## Calculated defect formation energy, outward shift of the neighbours and maximum shift of a host atom for point defects in crystals that contain carbon

What follows is a table of 13 point defects in crystals that contain carbon. For each, the defect formation energy, outward shift of the neighbours and maximum shift of a host atom come from calculations with MACE-MPA-0, carried out in MACE 0.3.16.

| crystal | crystal structure | defect | defect formation energy (eV) | mean outward shift of neighbours (Å) | max. shift of a host atom (Å) |
|---|---|---|---|---|---|
| Si3SnPbC3 | – | Sn-on-Pb antisite, sheet, cell of 32 atoms | −0.35 | 0.01 | 0.10 |
| ZrTa5C6 | P-3m1 | C vacancy (site 2 of 3), cell of 35 atoms | 0.39 | 0.07 | 0.09 |
| ScNbC2 | R-3m | Sc-on-Nb antisite, cell of 28 atoms | 0.77 | 0.05 | 0.06 |
| Ti2Si3C5 | P3m1 | C vacancy (site 2 of 5), cell of 29 atoms | 1.65 | −0.05 | 0.35 |
| Hf5C2N3 | R-3m | C vacancy, cell of 29 atoms | 2.01 | 0.09 | 0.10 |
| Ti7WC4 | R3m | C vacancy (next to 5 Ti and 1 W), cell of 23 atoms | 2.48 | 0.03 | 0.10 |
| Ti7TaC4 | R3m | C vacancy (next to 6 Ti), cell of 23 atoms | 2.63 | 0.03 | 0.05 |
| Ti2InC | P6_3/mmc | C vacancy, cell of 31 atoms | 3.21 | 0.06 | 0.07 |
| Ti2NbCN2 | P3m1 | Ti vacancy (next to 6 N), cell of 23 atoms | 3.58 | 0.08 | 0.09 |
| Ta2NbWC4 | P3m1 | Ta vacancy (site 1 of 2), cell of 31 atoms | 3.83 | 0.07 | 0.37 |
| Ti4CN3 | Pm-3m | Ti vacancy (next to 6 N), cell of 31 atoms | 4.08 | 0.07 | 0.07 |
| SiPbC2 | P-4m2 | Si vacancy, cell of 31 atoms | 6.41 | 0.37 | 0.37 |
| Hf4BC3 | Pm-3m | Hf vacancy (next to 6 C), cell of 31 atoms | 7.93 | 0.11 | 0.11 |

There is a general tendency in the table for a higher defect formation energy to go along with a larger outward shift of the neighbours. One exception is the C vacancy in Ti7TaC4. Its defect formation energy of 2.63 eV is higher than the 0.39 eV of the C vacancy in ZrTa5C6, but its outward shift of the neighbours, at 0.03 Å, is smaller than that of the C vacancy in ZrTa5C6, at 0.07 Å. Likewise, when the C vacancy in Ti2InC is compared with the C vacancy in Hf5C2N3, the defect formation energy is higher for the C vacancy in Ti2InC (3.21 eV, against 2.01 eV for the C vacancy in Hf5C2N3), but the outward shift of the neighbours of the C vacancy in Ti2InC is smaller than that of the C vacancy in Hf5C2N3, with 0.06 Å against 0.09 Å. Of all the crystals in the table, the Hf vacancy in Hf4BC3 has the highest defect formation energy, at 7.93 eV, and the Sn-on-Pb antisite in Si3SnPbC3 has the lowest, at −0.35 eV. All defects are treated as neutral, with energies given for atoms exchanged with the pure elements.